Lattice parameter a and minimum direct gap of crystals of space group I4mm that contain oxygen

This brief covers 8 crystals of space group I4mm that contain oxygen. Their lattice parameter a and minimum direct gap were calculated with PBE+U, run in Quantum ESPRESSO.

| crystal | a (Å) | minimum direct gap (eV) |
|---|---|---|
| BaCaTiO4 | 3.960 | 2.54 |
| BaSrTiO4 | 3.992 | 2.58 |
| BaTiPbO4 | 3.995 | 2.63 |
| Ti2GePbO6 | 5.373 | 2.84 |
| MgTi2PbO6 | 5.383 | 3.11 |
| CaTi2PbO6 | 5.399 | 2.70 |
| BaTi2PbO6 | 5.545 | 2.48 |
| SrTi2PbO6 | 5.574 | 2.37 |

Sorting by minimum direct gap does not bring the lattice parameter a into any clear order.